**Calculated formation energy, density and mean nearest-neighbour distance of crystals of space group C2/m**

Calculations with PBEsol in VASP 6.6.1 supplied the formation energy, density and mean nearest-neighbour distance of the 10 crystals of space group C2/m shown in the table.

| crystal | formation energy (eV/atom) | density (g/cm³) | mean nearest-neighbour distance (Å) |
|---|---|---|---|
| InAg2 | -0.036 | 9.9 | 2.86 |
| Mg2Zn | -0.024 | 3.3 | 2.78 |
| Al3Ag | -0.042 | 4.8 | 2.75 |
| W2Mo5 | -0.005 | 13.0 | 2.71 |
| Ni2PdSb4 | -0.242 | 8.7 | 2.62 |
| MnFe2 | -0.012 | 8.9 | 2.41 |
| HfTaN2 | -1.349 | 14.4 | 2.23 |
| Sc5Al2N7 | -1.816 | 4.3 | 2.14 |
| Ni2CuO3 | -0.622 | 7.1 | 1.99 |
| Lu2C2O7 | -2.320 | 7.2 | 1.52 |

On the whole, the formation energy increases with the mean nearest-neighbour distance, though the trend admits exceptions. One departure from the trend concerns InAg2 and W2Mo5. The mean nearest-neighbour distance is 2.86 Å for InAg2 and 2.71 Å for W2Mo5, while the formation energy is -0.036 eV/atom and -0.005 eV/atom respectively, so the formation energy of InAg2 is lower. The formation energy ranges from -2.320 eV/atom for Lu2C2O7 to -0.005 eV/atom for W2Mo5.